Listed below are 11 lead-doped crystals, each with its distance to the site's neighbours, substitution energy and change in volume per atom, all calculated with SevenNet-0 as implemented in SevenNet.

| crystal | crystal structure | defect | mean distance to neighbours (Å) | substitution energy (eV) | change in volume (%) |
|---|---|---|---|---|---|
| GeSn | wurtzite | Pb-doped, cell of 36 atoms | 2.806 | 0.38 | 0.71 |
| AlGaInBSb4 | Cm | Pb-doped, cell of 32 atoms | 3.014 | 0.47 | 2.57 |
| GaIn2Sb3 | P3m1 | Pb-doped, cell of 24 atoms | 2.991 | 0.47 | 1.44 |
| GaNi | CsCl type | Pb-doped, cell of 32 atoms | 2.702 | 2.00 | 3.38 |
| MgPt5P | P4/mmm | Pb-doped, cell of 28 atoms | 2.907 | 2.10 | 2.20 |
| AlInO3 | R32 | Pb-doped, cell of 40 atoms | 2.300 | 2.37 | 1.24 |
| Al2GaP3 | P3m1 | Pb-doped, cell of 24 atoms | 2.644 | 2.44 | 3.82 |
| SrLaGaO4 | I4mm | Pb-doped, cell of 35 atoms | 2.229 | 3.99 | 5.80 |
| YGaN2 | P-4m2 | Pb-doped, cell of 32 atoms | 2.283 | 4.11 | -0.43 |
| TaNb2CN2 | P3m1 | Pb-doped, cell of 24 atoms | 2.454 | 4.63 | 2.72 |
| YSc2N3 | Pmmm | Pb-doped, cell of 24 atoms | 2.410 | 5.42 | 0.27 |

The substitution energy is highest for Pb-doped YSc2N3, at 5.42 eV, and lowest for Pb-doped GeSn, at 0.38 eV. A higher substitution energy is, for the most part, accompanied by a smaller distance to the site's neighbours. Pb-doped YSc2N3 departs from this trend. Its substitution energy is higher than that of Pb-doped SrLaGaO4 (5.42 eV against 3.99 eV), yet its distance to the site's neighbours is larger (2.410 Å against 2.229 Å). Of the crystals in the table, 3 contain nitrogen. Their mean substitution energy is 4.72 eV, while that of the remaining crystals is 1.78 eV.